### Computed volume per atom, density and formation energy of crystals that contain carbon

This table covers 8 crystals that contain carbon. The columns give volume per atom, density and formation energy, calculated with vdW-DF-cx using SIESTA.

```json
[
  {"crystal": "CrBC (R-3m)", "volume per atom (Å³)": 7.7, "density (g/cm³)": 5.41, "formation energy (eV/atom)": 0.2796},
  {"crystal": "HfW3C2 (P6_3/mmc)", "volume per atom (Å³)": 13.3, "density (g/cm³)": 15.69, "formation energy (eV/atom)": 0.0899},
  {"crystal": "TaSi3SnC3 (R3m)", "volume per atom (Å³)": 13.4, "density (g/cm³)": 6.48, "formation energy (eV/atom)": 0.1221},
  {"crystal": "HfMoC2 (P-4m2)", "volume per atom (Å³)": 14.1, "density (g/cm³)": 8.81, "formation energy (eV/atom)": 0.0309},
  {"crystal": "NbSi3Ge2C2 (P3m1)", "volume per atom (Å³)": 14.7, "density (g/cm³)": 4.88, "formation energy (eV/atom)": 0.1479},
  {"crystal": "Si3Ge2PbC2 (P3m1)", "volume per atom (Å³)": 16.6, "density (g/cm³)": 5.76, "formation energy (eV/atom)": 0.2055},
  {"crystal": "Si3Ge2C (Cm)", "volume per atom (Å³)": 17.6, "density (g/cm³)": 3.81, "formation energy (eV/atom)": 0.2764},
  {"crystal": "Y6Tl2SiC (Fm-3m)", "volume per atom (Å³)": 26.4, "density (g/cm³)": 6.17, "formation energy (eV/atom)": -0.4312}
]
```

Sorting by the density roughly sorts the crystals by the formation energy in reverse. HfW3C2 and Y6Tl2SiC go against the tendency. The density is higher for HfW3C2, at 15.69 g/cm³ against 6.17 g/cm³. Its formation energy is still higher, at 0.0899 eV/atom against -0.4312 eV/atom. The highest formation energy belongs to CrBC. The lowest belongs to Y6Tl2SiC.